## Crystals of two elements: volume per atom and density

This table holds calculated volume per atom and density for 15 crystals of two elements. The method is PBE, and the program is VASP. The mean atomic mass is read off the formula. It is not an output of the calculations.

| crystal | structure | mean atomic mass (u) | volume per atom (Å³) | density (g/cm³) |
|---|---|---|---|---|
| Mg2C | I4/mmm | 20.21 | 18.2 | 1.8 |
| Si3B | Pm-3n | 23.77 | 12.6 | 3.1 |
| VSi2 | P6/mmm | 35.70 | 13.1 | 4.5 |
| MnSi | P4/mmm | 41.51 | 11.4 | 6.0 |
| MnCu5 | P4/mmm | 62.11 | 12.3 | 8.4 |
| TiGe4 | P4/mmm | 67.68 | 19.4 | 5.8 |
| Y3S | I4/mmm | 74.69 | 26.2 | 4.7 |
| ErH | NiAs type | 84.13 | 15.2 | 9.2 |
| BaS | zinc blende | 84.70 | 44.2 | 3.2 |
| VSb3 | Cu3Au type | 104.06 | 24.5 | 7.0 |
| In3Sb | P6/mmm | 116.55 | 38.5 | 5.0 |
| BiP | P4/mmm | 119.98 | 26.9 | 7.4 |
| Ta4Cu | Im-3m | 157.47 | 19.7 | 13.3 |
| Ta4Rh | Im-3m | 165.34 | 21.1 | 13.0 |
| Hg2Pd | Pnnm | 169.20 | 26.7 | 10.5 |

The volume per atom ranges from 11.4 Å³ for MnSi up to 44.2 Å³ for BaS. Crystals with a higher mean atomic mass mostly have a larger volume per atom too. Compare Ta4Rh and BaS. The mean atomic mass of Ta4Rh is higher, 165.34 u against 84.70 u, but its volume per atom is smaller: 21.1 Å³ against 44.2 Å³. The same thing happens with MnCu5 and Mg2C. The mean atomic mass of MnCu5 is higher (62.11 u against 20.21 u), but its volume per atom, 12.3 Å³, is smaller than that of Mg2C, which is 18.2 Å³. If we group by whether the crystals contain silicon, the 3 that do average 12.4 Å³ in volume per atom, and the others 24.4 Å³. The mean atomic mass of ErH is 84.13 u, that of BaS 84.70 u, close to each other. Yet the volume per atom is 15.2 Å³ for ErH and 44.2 Å³ for BaS.